## The mean nearest-neighbour distance and formation energy of crystals that contain yttrium

Using VASP, the mean nearest-neighbour distance and formation energy of 10 crystals that contain yttrium were calculated with mBEEF. The results are set out in the table below. The column for mean atomic mass is included for comparison. It is fixed by the formula rather than obtained from the calculations.

| crystal | mean nearest-neighbour distance (Å) | formation energy (eV/atom) | mean atomic mass (u) |
|---|---|---|---|
| YScIn2N4 (P2/m) | 2.32 | -0.88 | 52 |
| YScIn2N4 (R3m) | 2.33 | -0.88 | 52 |
| La3YO (Pm-3m) | 2.80 | -1.24 | 104 |
| LaYSe3 (Pnma) | 2.86 | -2.17 | 93 |
| LaYIn2O6 (P4/mmm) | 2.22 | -2.31 | 55 |
| YAgO2 (R-3m) | 2.11 | -2.58 | 57 |
| LaLu2YO6 (P4/mmm) | 2.27 | -3.22 | 67 |
| LaYTi2O6 (P4/mmm) | 2.10 | -3.33 | 42 |
| LaYSc2O6 (P4/mmm) | 2.18 | -3.48 | 41 |
| LaYAl2O6 (P4/mmm) | 2.01 | -3.56 | 38 |

By and large, mean nearest-neighbour distance and formation energy rise together in this table, with a larger mean nearest-neighbour distance usually meaning a higher formation energy. Compare LaYSe3 with YScIn2N4 (P2/m). The mean nearest-neighbour distance of LaYSe3 is 2.86 Å, that of YScIn2N4 (P2/m) 2.32 Å, and yet the formation energy of LaYSe3 (-2.17 eV/atom) is lower than that of YScIn2N4 (P2/m) (-0.88 eV/atom). Dividing the table into the 7 crystals that contain oxygen and those that do not gives mean formation energy values of -2.82 eV/atom and -1.31 eV/atom respectively.